## Ionisation energy, electron affinity and band gap of films that contain oxygen from calculation

The ionisation energy, electron affinity and band gap in this table belong to 6 films that contain oxygen and result from calculations with HSE06+D3(BJ)-ATM in the unnamed plane-wave code. A separate PBE relaxation fixed the crystal structures before this step.

| crystal | crystal structure | film | ionisation energy (eV) | electron affinity (eV) | band gap (eV) |
|---|---|---|---|---|---|
| TiO2(001) | P2_1/c | 7.5 Å | 8.73 | 4.29 | 4.441 |
| LaAgSO(100) | P4/nmm | 16.4 Å | 4.51 | 2.47 | 2.040 |
| Mg3ZnO4(11-20) | R-3m | 7.6 Å | 5.49 | 2.75 | 2.736 |
| InGaZnO4(11-20) | R3m | 6.7 Å | 7.32 | 4.29 | 3.034 |
| SnSiO4(100) | P-42_1m | 6.8 Å | 8.96 | 5.21 | 3.752 |
| LiLaTiO4(100) | P4/nmm | 9.4 Å | 5.83 | 2.02 | 3.818 |

Of all entries, TiO2(001) shows the largest band gap (4.441 eV) and LaAgSO(100) the smallest (2.040 eV). As the ionisation energy rises, the band gap tends to rise too. InGaZnO4(11-20) does not fit this tendency: its ionisation energy is higher than that of LiLaTiO4(100) (7.32 eV against 5.83 eV), yet its band gap is smaller, 3.034 eV against 3.818 eV.